## Calculated mean nearest-neighbour distance and density of states near the Fermi level of crystals that contain titanium

We calculated the mean nearest-neighbour distance and density of states near the Fermi level of 10 crystals that contain titanium with PBEsol, using GPAW, and list them in the following table. The mean atomic mass is not a calculated result but follows from the chemical formula.

```
crystal            mean nearest-neighbour distance (Å)  DOS within 0.2 eV of the Fermi level (states/eV per atom)  mean atomic mass (u)
TiWO4 (I-4m2)                                     1.95                                                       0.31                  49.3
HfTiNbN3 (I4mm)                                   2.13                                                       0.38                  60.2
TiMoC2 (P-3m1)                                    2.19                                                       0.51                  42.0
TiMnSi2 (Pmn2_1)                                  2.40                                                       0.55                  39.7
TiPdSi2 (Pmc2_1)                                  2.44                                                       0.43                  52.6
TiMoSi2 (R-3m)                                    2.49                                                       0.62                  50.0
Ti2Pd3WGe3 (Amm2)                                 2.53                                                       0.74                  90.7
TiPtGe2 (Pmc2_1)                                  2.55                                                       0.58                  97.1
ScTiCu2 (Pmm2)                                    2.62                                                       0.90                  55.0
Ti2Al5Ni (P2)                                     2.67                                                       0.61                  36.2
```

- Crystals with a larger mean nearest-neighbour distance tend to have a higher density of states near the Fermi level as well.
- Compared with TiMoSi2, TiPtGe2 has a larger mean nearest-neighbour distance (2.55 Å versus 2.49 Å) and yet a lower density of states near the Fermi level (0.58 states/eV per atom versus 0.62 states/eV per atom).
- A further departure occurs for Ti2Al5Ni and Ti2Pd3WGe3: although Ti2Al5Ni has a larger mean nearest-neighbour distance (2.67 Å versus 2.53 Å), its density of states near the Fermi level (0.61 states/eV per atom) is lower than that of Ti2Pd3WGe3 (0.74 states/eV per atom).
- TiWO4 sits at the bottom of the density of states near the Fermi level range with 0.31 states/eV per atom, and ScTiCu2 at the top with 0.90 states/eV per atom.